Calculated lattice parameter a and elastic constant C44 of crystals with the half-Heusler structure that contain gold

What follows is a table of 9 crystals with the half-Heusler structure that contain gold. The lattice parameter a and elastic constant C44 given for each were calculated in SIESTA with PBEsol.

\begin{tabular}{lrr}
\hline
crystal & a (Å) & C44 (GPa) \\
\hline
HfInAu & 6.384 & 67.7 \\
HfAlAu & 6.220 & 76.4 \\
ZrAlAu & 6.258 & 67.0 \\
TiInAu & 6.254 & 57.2 \\
LuAuSn & 6.561 & 55.1 \\
MgAuSb & 6.507 & 38.4 \\
InAuSn & 6.630 & 17.1 \\
MgAuSn & 6.458 & 35.1 \\
TiAlAu & 6.050 & 71.9 \\
\hline
\end{tabular}

Crystals with a larger lattice parameter a tend to have a lower elastic constant C44, though the rule is not without exceptions. The tendency does not hold for HfInAu and TiInAu. Here the crystal with the larger lattice parameter a, HfInAu (6.384 Å against 6.254 Å), has the higher elastic constant C44: 67.7 GPa against 57.2 GPa.